We calculated the density, density of states near the Fermi level and band gap of 7 crystals of space group Cccm with r2SCAN as implemented in VASP 6.6.1, and the table that follows reports the values obtained.

\begin{tabular}{lrrr}
\hline
crystal & density (g/cm³) & DOS within 0.2 eV of the Fermi level (states/eV per atom) & band gap (eV) \\
\hline
HfNiIrSi2 & 11.2 & 0.38 & 0.000 \\
HfNiRuSi2 & 9.1 & 0.39 & 0.000 \\
HfFeNiSi2 & 8.7 & 0.47 & 0.000 \\
HfCoNiSi2 & 8.9 & 0.52 & 0.000 \\
W & 18.6 & 0.91 & 0.000 \\
Nb & 8.4 & 1.00 & 0.000 \\
Mo & 9.9 & 1.03 & 0.000 \\
\hline
\end{tabular}

No evident connection between the density and the density of states near the Fermi level can be read from the table. At the upper end of the density values stands W with 18.6 g/cm³, and at the lower end stands Nb with 8.4 g/cm³.